Calculated gap between filled and empty levels, maximum atomic spin moment and maximum shift of a host atom of hydrogen interstitials in crystals that contain selenium

In this table you will find 6 hydrogen interstitials in crystals that contain selenium. I computed their gap between filled and empty levels, maximum atomic spin moment and maximum shift of a host atom with PBEsol, running VASP.

```
crystal  crystal structure                                                                     defect  gap between filled and empty levels (eV)  max. spin moment of an atom (μB)  max. shift of a host atom (Å)
MgZnSe2               P3m1                                           H interstitial, cell of 37 atoms                                      0.59                               0.2                           0.11
ZnBeSe2                R3m                                           H interstitial, cell of 29 atoms                                      0.52                               0.2                           0.14
Cs2Se                 Pnma                                           H interstitial, cell of 25 atoms                                      0.41                               0.2                           0.10
MnSe             rock salt                                           H interstitial, cell of 29 atoms                                      0.17                               4.1                           0.47
VCu3Se4              P-43m                                           H interstitial, cell of 33 atoms                                      0.02                               0.7                           0.19
ZnSe                 I-4m2  H interstitial, +1.2% biaxial strain in the (001) plane, cell of 33 atoms                                      0.00                               0.2                           0.59
```

The gap between filled and empty levels ranges from 0.00 eV for the H interstitial in ZnSe up to 0.59 eV for the H interstitial in MgZnSe2. As a rough rule, the larger the gap between filled and empty levels, the smaller the maximum shift of a host atom, with some exceptions. Compare the H interstitial in MgZnSe2 and the H interstitial in Cs2Se. The gap between filled and empty levels is 0.59 eV for the H interstitial in MgZnSe2 and 0.41 eV for the H interstitial in Cs2Se, the maximum shift of a host atom 0.11 Å and 0.10 Å. Here the crystal with the larger gap between filled and empty levels has the larger maximum shift of a host atom, contrary to the trend.